# Crystals of three elements: density and elastic constant C33

This table gathers the density and elastic constant C33 of 12 crystals of three elements, all computed at the SevenNet-l3i5 level with SevenNet.

```
crystal   structure  density (g/cm³)  C33 (GPa)
CdPbTe2        P3m1              5.7       44.3
Ta5CrN6       P-31m             13.5      696.2
Mg2Zn3O5        R3m              4.4      216.8
MoTeO6         P4mm              4.6      315.5
CuBiO3         R-3c              7.6       75.0
In2PF        P4/nmm              5.3       99.3
CdPbF4       P4/mmm              6.9      132.9
ScInSe3        R-3c              5.0       49.0
FeRhSi        P-62m              7.6      155.8
VCo3Si4          R3              6.1      304.8
Sc2BN3        P-3m1              4.2      365.6
Mn2CoO3       P-3m1              5.5      236.7
```

The highest elastic constant C33 in the table belongs to Ta5CrN6 (696.2 GPa), the lowest to CdPbTe2 (44.3 GPa). Knowing the elastic constant C33 of one of these crystals says little about its density.